Calculated mean nearest-neighbour distance, Fermi velocity, formation energy and density of crystals of two elements

The 11 crystals of two elements in the table are listed with their mean nearest-neighbour distance, Fermi velocity, formation energy and density. These were obtained from calculations with MS-PBEl in VASP.

```
crystal	mean nearest-neighbour distance (Å)	mean Fermi velocity (×10⁵ m/s)	formation energy (eV/atom)	density (g/cm³)
Au3Pd (Pmm2)	2.806	8.730	-0.05	17.599
MnSi (CsCl type)	2.398	4.018	-0.23	6.492
V2Al (I4/mmm)	2.576	2.838	-0.20	5.019
V2Ga (I4/mmm)	2.582	2.665	-0.26	6.877
InAu3 (Pmm2)	2.866	11.581	-0.12	16.048
NbS (NiAs type)	2.519	5.521	-0.86	6.710
InAg3 (I4/mmm)	2.946	13.014	-0.07	10.012
V2In (I4/mmm)	2.636	3.595	-0.01	7.520
NbS (rock salt)	2.516	7.242	-0.35	6.517
AgAu3 (Pmm2)	2.827	11.287	-0.03	17.014
NbS (I4_1md)	2.508	4.779	-0.86	6.704
```

The values V2Al -0.20 eV/atom, V2Ga -0.26 eV/atom, V2In -0.01 eV/atom show no steady trend in the formation energy down the group. Crystals with a higher formation energy mostly have a larger mean nearest-neighbour distance as well.

MnSi and NbS (NiAs type) run against this tendency. MnSi has the higher formation energy, -0.23 eV/atom against -0.86 eV/atom, but its mean nearest-neighbour distance, 2.398 Å, is smaller than the 2.519 Å of NbS (NiAs type). Likewise, V2In has a higher formation energy than InAu3 (-0.01 eV/atom vs. -0.12 eV/atom) and nevertheless a smaller mean nearest-neighbour distance (2.636 Å vs. 2.866 Å). Averaged over the 3 crystals that contain niobium, the formation energy is -0.69 eV/atom. Averaged over the others, it is -0.12 eV/atom.